### Crystals that contain ruthenium compared by formation energy and density

We calculated the formation energy and density of 10 crystals that contain ruthenium with PBEsol, using VASP 6.6.1, and collected the results in the table below. Unlike the other columns, the mean atomic mass is simply worked out from the formula.

```
crystal          structure  formation energy (eV/atom)  mean atomic mass (u)  density (g/cm³)
RuC2                  Pmmn                       0.510                 41.70             7.50
Ni2RuPb            Heusler                       0.404                106.41            12.66
Cr2PdRu             P4/mmm                       0.269                 77.87             9.63
RuWC                   R3m                       0.164                 98.97            14.28
RuGe2             fluorite                      −0.035                 82.11             8.12
RuMoN2               P-3m1                      −0.072                 56.26             9.65
NiRu3Si8              R-3m                      −0.374                 48.88             5.66
TiRuSb        half-Heusler                      −0.442                 90.23             7.98
PdPt2RuGe4              Pm                      −0.478                111.02            11.72
Co2Ni2RuSi10          I4mm                      −0.502                 41.14             5.22
```

Crystals with a higher mean atomic mass tend to have a higher density as well, though not in every case. For TiRuSb against RuMoN2 it works the other way: the higher mean atomic mass belongs to TiRuSb (90.23 u against 56.26 u), but the density of TiRuSb is lower (7.98 g/cm³ against 9.65 g/cm³). Although the atoms in TiRuSb are heavier than those in RuMoN2, TiRuSb is less dense, because each atom occupies more volume: 18.773 Å³ compared with 9.678 Å³.